### Computed band gap, density and mean nearest-neighbour distance of crystals that contain thorium

We run VASP 6.6.1 with optB88-vdW on 8 crystals that contain thorium and report their calculated band gap, density and mean nearest-neighbour distance in the table.

```
crystal,structure,band gap (eV),density (g/cm³),mean nearest-neighbour distance (Å)
Th2In,I4/mcm,0.000,10.445,3.222
ThY,P4/mmm,0.000,8.371,3.557
ThBrN,P4/nmm,2.529,8.383,2.686
ThRh2,P6_3/mmc,0.000,12.548,2.817
Th2BrN2Cl,P4mm,2.479,8.210,2.667
ThSe2,Pnma,0.668,8.338,2.998
ThTe2,Pnma,0.166,8.435,3.210
Th2Ag,I4/mcm,0.000,11.262,3.121
```

Crystals with a larger band gap mostly have a smaller mean nearest-neighbour distance. An exception is ThTe2, whose band gap of 0.166 eV is larger than that of ThRh2 (0.000 eV), while its mean nearest-neighbour distance, 3.210 Å, is larger than that of ThRh2, 2.817 Å.